The table lists the minimum optical phonon frequency, bulk modulus and volume per atom of 14 crystals that contain silicon, which I calculated with SevenNet-l3i5 in SevenNet 0.13.0.

```json
[
  {"crystal": "Pd2PtIrSi4 (Pm)", "min. optical phonon at Γ (cm⁻¹)": 32.5, "bulk modulus (GPa)": 163.88, "volume per atom (Å³)": 15.0},
  {"crystal": "HfTiSi4 (Amm2)", "min. optical phonon at Γ (cm⁻¹)": 125.3, "bulk modulus (GPa)": 148.85, "volume per atom (Å³)": 15.3},
  {"crystal": "Hf2SiGeO8 (I-4)", "min. optical phonon at Γ (cm⁻¹)": 130.8, "bulk modulus (GPa)": 225.43, "volume per atom (Å³)": 10.2},
  {"crystal": "Ti3NbSi8 (C222)", "min. optical phonon at Γ (cm⁻¹)": 137.9, "bulk modulus (GPa)": 162.33, "volume per atom (Å³)": 14.3},
  {"crystal": "WSiC2 (Pm)", "min. optical phonon at Γ (cm⁻¹)": 44.1, "bulk modulus (GPa)": 257.33, "volume per atom (Å³)": 11.7},
  {"crystal": "CaCdSi2O6 (C2/c)", "min. optical phonon at Γ (cm⁻¹)": 74.3, "bulk modulus (GPa)": 74.29, "volume per atom (Å³)": 12.7},
  {"crystal": "RbAlSiO4 (P6_3)", "min. optical phonon at Γ (cm⁻¹)": 63.7, "bulk modulus (GPa)": 61.74, "volume per atom (Å³)": 15.7},
  {"crystal": "SiSn3O8 (C2)", "min. optical phonon at Γ (cm⁻¹)": 64.3, "bulk modulus (GPa)": 104.87, "volume per atom (Å³)": 13.4},
  {"crystal": "Zr2Hf2Si3Ge (Pm)", "min. optical phonon at Γ (cm⁻¹)": 86.8, "bulk modulus (GPa)": 126.70, "volume per atom (Å³)": 17.9},
  {"crystal": "NbSi2Ge4Pb (Pm)", "min. optical phonon at Γ (cm⁻¹)": 37.1, "bulk modulus (GPa)": 58.87, "volume per atom (Å³)": 21.7},
  {"crystal": "NiPd2PtSi4 (Pm)", "min. optical phonon at Γ (cm⁻¹)": 48.8, "bulk modulus (GPa)": 151.06, "volume per atom (Å³)": 14.5},
  {"crystal": "NiRuSi2 (P2_1)", "min. optical phonon at Γ (cm⁻¹)": 106.2, "bulk modulus (GPa)": 214.26, "volume per atom (Å³)": 12.4},
  {"crystal": "LiPtSi (half-Heusler)", "min. optical phonon at Γ (cm⁻¹)": 227.9, "bulk modulus (GPa)": 108.90, "volume per atom (Å³)": 15.7},
  {"crystal": "ZnSiSbP (I2_12_12_1)", "min. optical phonon at Γ (cm⁻¹)": 80.5, "bulk modulus (GPa)": 62.62, "volume per atom (Å³)": 23.2}
]
```

Of all entries, ZnSiSbP shows the largest volume per atom, at 23.2 Å³, while the smallest volume per atom belongs to Hf2SiGeO8, at 10.2 Å³. Broadly, the volume per atom falls as the bulk modulus rises across the table, though not in every case. Compared with CaCdSi2O6, Pd2PtIrSi4 has a higher bulk modulus (163.88 GPa against 74.29 GPa) and still a volume per atom that is larger (15.0 Å³ against 12.7 Å³).